Results for point defects in crystals that contain oxygen: substitution energy and maximum gap near the Fermi level

Calculated quantities: substitution energy and maximum gap near the Fermi level. Set: 13 point defects in crystals that contain oxygen. Method: LDA. Program: Quantum ESPRESSO 7.5.

\begin{tabular}{lrrrr}
\hline
crystal & crystal structure & defect & substitution energy (eV) & max. gap near the Fermi level (eV) \\
\hline
NbAlO4 & Cmmm & As-doped, cell of 24 atoms & 8.53 & 0.603 \\
MgZn2CdO4 & Pmm2 & In-doped, −3\% biaxial strain in the (100) plane, cell of 32 atoms & -0.70 & 0.720 \\
TiSiO4 & Cmmm & Ta-doped, cell of 24 atoms & 0.81 & 1.125 \\
GaInO3 & R3c & P-doped, cell of 40 atoms & 2.28 & 1.167 \\
Mg2ZnO3 & P-3m1 & Sn-doped, +1.2\% biaxial strain in the (0001) plane, cell of 24 atoms & 6.17 & 1.204 \\
MgZn5O6 & R3 & Al-doped, cell of 48 atoms & -2.96 & 1.209 \\
BaTiO3 & cubic perovskite & Nb-doped, cell of 40 atoms & 0.78 & 1.862 \\
SrTiO3 & cubic perovskite & Hf-doped, cell of 40 atoms & -0.49 & 1.899 \\
KLaTi2O6 & P4/mmm & Sr-doped, cell of 40 atoms & -2.12 & 2.061 \\
ZrTiO4 & I-4m2 & Sc-doped, −1\% biaxial strain in the (001) plane, cell of 30 atoms & 1.46 & 2.719 \\
BaZrO3 & cubic perovskite & Ta-doped, cell of 35 atoms & 1.93 & 3.107 \\
MgSiO3 & C2/m & Cl-doped, cell of 30 atoms & 6.29 & 3.832 \\
Al2O3 & C2/m & Zr-doped, cell of 30 atoms & 2.49 & 4.004 \\
\hline
\end{tabular}

Substitution energy ranges from −2.96 eV for Al-doped MgZn5O6 to 8.53 eV for As-doped NbAlO4. From these data, no systematic connection between substitution energy and maximum gap near the Fermi level can be stated. The defects carry no charge, and the pure elements serve as the reservoirs for exchanged atoms.